The following table gives calculated values for the effective hole mass and minimum direct gap of 12 crystals that contain tellurium. All values come from LDA calculations performed in CP2K 2026.2. The crystal structures used in these calculations had previously been relaxed with PBEsol.

```
crystal       structure  hole mass (mₑ)  minimum direct gap (eV)
Mg6Te3Se2S           Pm           0.632                      1.7
Al7Te10             R32           2.510                      1.4
Mg2Zn3PbTe6        P3m1           0.468                      1.1
Mg6Te2SeS3         P3m1           0.458                      1.1
CsInTe3          P2_1/c           1.016                      0.9
Zn6Te3Se2S           Pm           0.195                      0.8
MgZnHgTe3          Imm2           0.152                      0.7
Pb6Te2SeS3         P3m1           0.270                      0.7
Hg6Pb2Te6SeS        R3m           0.538                      0.7
Mg2Zn3HgTe6        P3m1           0.203                      0.5
MgZn5Te3S3         P3m1           0.229                      0.3
Mg2Hg3Te5          Imm2           0.085                      0.3
```

Of all the entries, Al7Te10 shows the largest effective hole mass (2.510 mₑ) and Mg2Hg3Te5 the smallest (0.085 mₑ). As a rule, those crystals whose minimum direct gap is larger also have an effective hole mass that is larger. An exception is MgZnHgTe3 compared with MgZn5Te3S3. Its minimum direct gap is larger: 0.7 eV versus 0.3 eV. Its effective hole mass is smaller: 0.152 mₑ versus 0.229 mₑ. For the 7 crystals that contain magnesium, the effective hole mass averages 0.318 mₑ. The other crystals have a mean value of 0.906 mₑ.

Calculations of this kind do not show whether all of these crystals can be made, and some of them exist only on paper.